Here we collect the band gap, effective hole mass and volume per atom of 7 crystals of space group Cm that contain phosphorus. The values come from calculations with WC, run in SIESTA.

| crystal | band gap (eV) | hole mass (mₑ) | volume per atom (Å³) |
|---|---|---|---|
| Al2Ga3Sb3P2 | 0.383 | 0.2 | 25.38 |
| Al4SbP3 | 0.621 | 0.3 | 22.72 |
| Al5Sb2As2P | 0.816 | 0.3 | 24.98 |
| Al3Ga3As4P2 | 1.275 | 0.2 | 22.27 |
| Al3Ga3AsP5 | 1.362 | 0.3 | 21.01 |
| Al4In2As3P3 | 1.455 | 0.2 | 23.63 |
| GaAlP2 | 1.466 | 0.3 | 20.61 |

The smallest volume per atom belongs to GaAlP2 (20.61 Å³). The largest belongs to Al2Ga3Sb3P2 (25.38 Å³). In most cases, a larger volume per atom comes with a smaller band gap. Al4In2As3P3 and Al3Ga3As4P2 break the pattern. The volume per atom is 23.63 Å³ for Al4In2As3P3 and 22.27 Å³ for Al3Ga3As4P2. The band gap is 1.455 eV for Al4In2As3P3 and 1.275 eV for Al3Ga3As4P2, so that of Al4In2As3P3 is larger. A mean volume per atom of 24.36 Å³ holds for the 3 crystals that contain antimony. The other crystals have a mean volume per atom of 21.88 Å³.